**Change in volume per atom, maximum gap near the Fermi level and distance to the site's neighbours computed for point defects in crystals that contain zirconium**

For 11 point defects in crystals that contain zirconium, the change in volume per atom, maximum gap near the Fermi level and distance to the site's neighbours were calculated at the PBEsol level using Quantum ESPRESSO 7.5. The results are collected in the following table.

\begin{tabular}{lrrrrr}
\hline
crystal & crystal structure & defect & change in volume (\%) & max. gap near the Fermi level (eV) & mean distance to neighbours (Å) \\
\hline
Sr3ZrTi2O9 & P-3m1 & Bi-doped, cell of 45 atoms & 3.45 & 1.2 & 2.170 \\
ZrO2 & I4\_1/amd & Y-doped, cell of 30 atoms & 2.04 & 4.0 & 2.223 \\
ZrHf2TiO8 & P-42m & Ta-doped, cell of 24 atoms & -0.65 & 3.4 & 2.154 \\
Zr2HfSiO8 & I-4 & Ga-doped, cell of 48 atoms & 0.87 & 4.2 & 1.855 \\
Li2ZrTeO6 & R3 & Nb-doped, cell of 40 atoms & 0.40 & 2.8 & 1.982 \\
Li2ZrMoO6 & R3 & W-doped, cell of 40 atoms & 0.07 & 3.1 & 1.931 \\
ZrHfO4 & P-4m2 & Y-doped, cell of 24 atoms & 1.91 & 4.4 & 2.265 \\
Ba2ZrHfO6 & Fm-3m & Sr-doped, cell of 40 atoms & -0.50 & 3.4 & 2.914 \\
Sr2ZrTiO6 & I4/m & 25\% La & 0.37 & 3.1 & 2.804 \\
ZrTiPb2O6 & Amm2 & 8.33\% N & 0.25 & 1.7 & 2.146 \\
ZrHfSi2O8 & I-4m2 & Al-doped, cell of 36 atoms & 1.16 & 4.7 & 1.733 \\
\hline
\end{tabular}

Within this set, the maximum gap near the Fermi level does not follow the change in volume per atom in any clear way. The maximum gap near the Fermi level is largest for Al-doped ZrHfSi2O8 and smallest for Bi-doped Sr3ZrTi2O9, at 4.7 eV and 1.2 eV respectively.